# Effective electron mass, band gap and effective hole mass calculated for crystals of three elements

GPAW 26.7.0 calculations at the GLLB-SC level were carried out for 8 crystals of three elements, and the resulting effective electron mass, band gap and effective hole mass are tabulated below. All crystal structures had first been relaxed with LDA before the values were calculated. The mean atomic mass given in the table is derived from the formula, not from the calculations.

```
crystal   structure  electron mass (mₑ)  band gap (eV)  hole mass (mₑ)  mean atomic mass (u)
MgZnSe2         R3m                0.17            3.1             0.4                  61.9
Zn3TeS2        P3m1                0.18            1.0             0.3                  64.6
Si2Ge3Sn       Imm2                0.26            0.5             0.1                  65.5
GaInO3     P6_3/mmc                0.27            3.8             1.7                  46.5
Ca4P2O       I4/mmm                0.34            2.8             0.6                  34.0
Si2N2O       Cmc2_1                0.48            8.2             2.7                  20.0
TaSbO5           Pm                0.53            3.6             2.3                  54.7
Si2CO6           C2                0.56           10.3             3.2                  18.2
```

Of all entries, the band gap is largest for Si2CO6 (10.3 eV) and smallest for Si2Ge3Sn (0.5 eV). Where the band gap is larger, the effective hole mass is, as a rule, larger too.

Against this trend, the effective hole mass of MgZnSe2 (0.4 mₑ) is smaller than that of Ca4P2O (0.6 mₑ), even though the band gap of MgZnSe2 (3.1 eV) is larger than that of Ca4P2O (2.8 eV). A mean band gap of 5.7 eV is found for the 5 crystals that contain oxygen, compared with 1.5 eV for the remainder.